## Calculated minimum optical phonon frequency, volume per atom and maximum zone-centre phonon frequency without LO shift of crystals of space group I4/mmm

The table below collects the calculated minimum optical phonon frequency, volume per atom and maximum zone-centre phonon frequency without LO shift of 10 crystals of space group I4/mmm, obtained with PBE in CP2K.

```
crystal   min. optical phonon at Γ (cm⁻¹)  volume per atom (Å³)  max. phonon at Γ, no LO shift (cm⁻¹)
GaPb4                               -78.4                29.739                                 63.39
CaPd2As2                             32.5                19.673                                230.32
ZrGa3                               112.8                17.680                                248.07
ScCu2PS2                             41.5                18.742                                325.51
ZrSi3                                76.1                16.036                                330.70
CeCo2Si2                            155.2                15.305                                377.25
CoIr2Si6                             87.7                14.679                                384.84
YSc2GaN4                           -197.6                12.115                                507.38
Sc2AlN3                              53.3                10.641                                706.63
TiH2                               1090.1                 7.144                               1350.68
```

- The volume per atom ranges from 7.144 Å³ for TiH2 to 29.739 Å³ for GaPb4.
- A larger volume per atom is, for the most part, accompanied by a lower maximum zone-centre phonon frequency without LO shift.
- For ScCu2PS2, the volume per atom of 18.742 Å³ exceeds the 17.680 Å³ of ZrGa3, yet its maximum zone-centre phonon frequency without LO shift is higher, 325.51 cm⁻¹ against 248.07 cm⁻¹, contrary to the trend.
- Splitting the table, the 3 crystals that contain gallium average 19.845 Å³ in volume per atom, and the rest 14.603 Å³.

By convention, an imaginary phonon frequency is reported here as a negative number. Any such entry in the table means that the structure, as given, is not stable.